For 7 crystals of space group P-62m, I computed the lattice parameter a, c-axis product of resistivity and mean free path and basal-plane Drude plasma energy with the unnamed plane-wave code at the r2SCAN level, and the results are collected in the following table.

```
crystal  a (Å)  c-axis product of resistivity and mean free path (×10⁻¹⁶ Ω m²)  basal-plane Drude plasma energy (eV)
TiO      4.981                                                           58.15                                   1.9
TaN      5.200                                                           39.26                                   3.3
Ta2NbN3  5.209                                                           37.24                                   3.2
AlAg5    4.983                                                            9.14                                   7.1
AlAu5    5.032                                                            8.29                                   7.1
AlCu5    4.432                                                            6.92                                   7.6
NiRu2    4.584                                                            5.47                                   4.5
```

The table shows a general trend of lower basal-plane Drude plasma energies in crystals with larger c-axis products of resistivity and mean free path. The tendency does not hold for AlAg5 and NiRu2. The c-axis product of resistivity and mean free path is 9.14 ×10⁻¹⁶ Ω m² for AlAg5 and 5.47 ×10⁻¹⁶ Ω m² for NiRu2, so it is larger for AlAg5, whereas the basal-plane Drude plasma energy of AlAg5 (7.1 eV) is higher than that of NiRu2 (4.5 eV).